### Crystals of space group P312 that contain oxygen: volume per atom and density

For 6 crystals of space group P312 that contain oxygen, the following table gives the volume per atom and density as calculated with PET-OMAD-S in UPET 0.3.1. Keep in mind that the mean atomic mass column is taken from the formula, not from the calculations.

```json
[
  {"crystal": "PbSbAsO6", "volume per atom (Å³)": 13.85, "mean atomic mass (u)": 55.54, "density (g/cm³)": 6.658},
  {"crystal": "SrBiAsO6", "volume per atom (Å³)": 14.31, "mean atomic mass (u)": 51.95, "density (g/cm³)": 6.026},
  {"crystal": "LiPtClO6", "volume per atom (Å³)": 10.55, "mean atomic mass (u)": 37.05, "density (g/cm³)": 5.829},
  {"crystal": "ScGaCu2O4", "volume per atom (Å³)": 11.74, "mean atomic mass (u)": 38.22, "density (g/cm³)": 5.405},
  {"crystal": "LiPdClO6", "volume per atom (Å³)": 10.47, "mean atomic mass (u)": 27.20, "density (g/cm³)": 4.314},
  {"crystal": "LiNiClO6", "volume per atom (Å³)": 9.56, "mean atomic mass (u)": 21.90, "density (g/cm³)": 3.802}
]
```

On the whole, crystals with a larger volume per atom also have a higher mean atomic mass, though not every pair follows this. Not every crystal fits, though. SrBiAsO6 has a larger volume per atom than PbSbAsO6 (14.31 Å³ against 13.85 Å³), yet a lower mean atomic mass (51.95 u against 55.54 u).